Computed Poisson's ratio and density of selected crystals of three elements

The Poisson's ratio and density given here for 12 crystals of three elements are calculated values (HSE06, VASP).

```
crystal	structure	Poisson's ratio	density (g/cm³)
HfIrSb	half-Heusler	0.2923	13.3
TaIrSi	half-Heusler	0.3131	13.0
BaZrO3	cubic perovskite	0.2442	6.2
KTaO3	R-3	0.3046	5.8
NaBeBi	P6_3/mmc	0.2168	5.4
CdSiSb2	I-42d	0.2766	5.3
CdSiAs2	I-42d	0.2802	5.0
ZrSiSe4	I4_1/amd	0.2915	4.9
Rb2PtCl6	Fm-3m	0.2621	3.7
Mg4Te3S	Cm	0.3408	3.5
K2PtCl6	Fm-3m	0.2687	3.3
Mg4Se3S	P-43m	0.3306	3.0
```

Of the crystals in the table, Mg4Te3S has the highest Poisson's ratio (0.3408) and NaBeBi the lowest Poisson's ratio (0.2168). Within this table, the density cannot be inferred from the Poisson's ratio. The two show no clear trend.